This table lists the density and volume per atom of 20 crystals that contain arsenic. All values were calculated with PBE in Quantum ESPRESSO 7.5.

| crystal | structure | density (g/cm³) | volume per atom (Å³) |
|---|---|---|---|
| Y2AsN | P3m1 | 4.448 | 24.90 |
| TiAs | zinc blende | 4.264 | 23.91 |
| ScAs | zinc blende | 3.481 | 28.59 |
| Al4AsP2N | R3m | 2.862 | 18.77 |
| Hg2AsF | P-6m2 | 8.345 | 24.63 |
| SrZn2As2 | P-3m1 | 5.337 | 22.91 |
| Ca3NbAs2C | P-6m2 | 3.862 | 23.04 |
| Cu2AuAsS4 | P-42m | 5.410 | 20.23 |
| MgZnAsF | P-6m2 | 3.936 | 19.37 |
| Be3AsP | Pmm2 | 3.163 | 13.96 |
| LiMgAs | half-Heusler | 2.947 | 19.94 |
| LiMnAsO4 | I-4 | 3.361 | 14.17 |
| FeNi2AsO6 | R3 | 5.838 | 9.79 |
| Ca3TiAs2C | P-6m2 | 3.389 | 23.10 |
| BaZnPdAs2 | C2/m | 6.710 | 22.72 |
| TiAs | rock salt | 5.842 | 17.45 |
| GaIn2AsN2 | P3m1 | 6.059 | 18.38 |
| AgAs3 | Cu3Au type | 7.086 | 19.49 |
| Ga3B2SbAs4 | R3m | 5.208 | 20.79 |
| In5Sb3As2 | R3m | 5.374 | 33.66 |

For In5Sb3As2 the volume per atom is 33.66 Å³. No crystal in the table goes above that. For FeNi2AsO6 it is 9.79 Å³, and none goes below. In this table, knowing the volume per atom of a crystal tells you little about its density. The two are not clearly linked.

A crystal's density is its mean atomic mass divided by its volume per atom. In u and Å³, the conversion factor to g/cm³ is 1.6605. The volume per atom of Cu2AuAsS4 is 20.23 Å³. That of LiMgAs is 19.94 Å³, almost the same. The density values are 5.410 g/cm³ and 2.947 g/cm³. These differ clearly.